For 6 crystals that contain titanium we collect here the Fermi velocity and density of states near the Fermi level, obtained from calculations with rSCAN in Quantum ESPRESSO. Before these calculations, all structures were relaxed with PBEsol. It should be kept in mind that the mean atomic mass follows from the formula alone and is not a computed result.

| crystal | structure | mean atomic mass (u) | mean Fermi velocity (×10⁵ m/s) | DOS within 0.2 eV of the Fermi level (states/eV per atom) |
|---|---|---|---|---|
| TiTa | Cmmm | 114 | 3.735 | 1.6 |
| Ti2AuPd | Pmm2 | 100 | 3.009 | 0.9 |
| TiN | rock salt | 31 | 7.683 | 0.4 |
| TiMo2 | Fmmm | 80 | 4.905 | 0.9 |
| Ti2PdPt | Pmm2 | 99 | 3.497 | 0.9 |
| TiSi2 | I4/mmm | 35 | 4.830 | 0.7 |

In this set, no crystal exceeds TiTa in density of states near the Fermi level (1.6 states/eV per atom), and none falls below TiN (0.4 states/eV per atom). There is a general tendency for the mean atomic mass to be higher where the density of states near the Fermi level is higher.